In the table below, 7 crystals that contain phosphorus are listed together with their effective hole mass, density and effective electron mass, which were calculated with AM05 using Quantum ESPRESSO 7.5.

```
crystal,structure,hole mass (mₑ),density (g/cm³),electron mass (mₑ)
InP,wurtzite,0.151,4.8,0.056
GaP,wurtzite,0.255,4.2,0.178
Al4As3P,P3m1,0.306,3.4,0.361
KZnP,P-6m2,0.241,3.1,0.142
BP,wurtzite,0.361,3.0,0.342
AlP,wurtzite,0.435,2.3,0.321
CaLiP,P-62m,0.316,2.3,0.349
```

Crystals with a larger effective hole mass mostly have a lower density. This does not hold for GaP and KZnP. The effective hole mass of GaP is larger (0.255 mₑ against 0.241 mₑ), but its density is higher (4.2 g/cm³ against 3.1 g/cm³). Along BP 3.0 g/cm³, AlP 2.3 g/cm³, GaP 4.2 g/cm³, InP 4.8 g/cm³, where only one element moves down its group, the density does not follow a single direction.